Here we give calculated density of states near the Fermi level and work function for 12 films with (100) faces. All values come from WC runs in GPAW. All crystal structures used here come from an earlier relaxation with PBE.

| crystal | crystal structure | film | DOS within 0.2 eV of the Fermi level (states/eV per atom) | work function (eV) |
|---|---|---|---|---|
| ZrTe(100) | Pnma | 11.1 Å | 0.805 | 4.588 |
| Rh3Ge2Sb(100) | – | 9 Å, Sb at the surface | 0.749 | 4.513 |
| WSi2(100) | I4/mmm | 6.5 Å | 0.708 | 4.995 |
| Ti2SiGe(100) | C2/m | 6.6 Å | 0.672 | 3.663 |
| ZrInCuBi(100) | P4/nmm | 6.3 Å | 0.618 | 4.084 |
| Rh3SiGe2(100) | – | 9 Å, Si at the surface | 0.606 | 4.924 |
| ZrTiSi2(100) | – | 8 Å, Ti at the surface | 0.596 | 3.774 |
| WAs2(100) | C2/m | 4.0 Å | 0.594 | 4.588 |
| WMoSi4(100) | C2/m | 7.9 Å | 0.564 | 4.486 |
| AlWBi(100) | I4mm | 8.8 Å | 0.554 | 3.902 |
| InPd2Sb(100) | – | 8 Å, In at the surface | 0.449 | 4.548 |
| Au5Pt(100) | C2/m | 21.2 Å | 0.377 | 5.316 |

- The largest work function in the table belongs to Au5Pt(100) (5.316 eV), the smallest to Ti2SiGe(100) (3.663 eV).
- In this table, work function and density of states near the Fermi level show no clear relation.
- Compare Rh3Ge2Sb(100) and InPd2Sb(100). Their work functions are close, 4.513 eV and 4.548 eV, yet their densities of states near the Fermi level are 0.749 states/eV per atom and 0.449 states/eV per atom.